## Crystals of space group Pa-3, mean nearest-neighbour distance and band gap

The following 8 crystals of space group Pa-3 are listed with their mean nearest-neighbour distance and band gap, as calculated in the unnamed plane-wave code with PBEsol. Unlike the other values, the mean atomic mass is not computed. It is derived from the formula. Band gaps calculated with PBEsol are usually smaller than measured ones.

| crystal | mean atomic mass (u) | mean nearest-neighbour distance (Å) | band gap (eV) |
|---|---|---|---|
| PtSe2 | 118 | 2.531 | 0.00 |
| NiSe2 | 72 | 2.414 | 0.00 |
| RhS2 | 56 | 2.305 | 0.00 |
| SnO2 | 50 | 2.088 | 0.84 |
| TaO2 | 71 | 2.056 | 0.00 |
| GeO2 | 35 | 1.925 | 1.14 |
| SiO2 | 20 | 1.819 | 4.38 |
| PtN2 | 74 | 1.634 | 1.61 |

Down one group, with the other element fixed, the band gap decreases step by step: SiO2 4.38 eV, GeO2 1.14 eV, SnO2 0.84 eV. The table shows a tendency toward a smaller mean nearest-neighbour distance in crystals with a larger band gap. The tendency does not hold for SnO2 and TaO2. Although the band gap of SnO2 (0.84 eV) is larger than that of TaO2 (0.00 eV), its mean nearest-neighbour distance (2.088 Å) is larger than that of TaO2 (2.056 Å).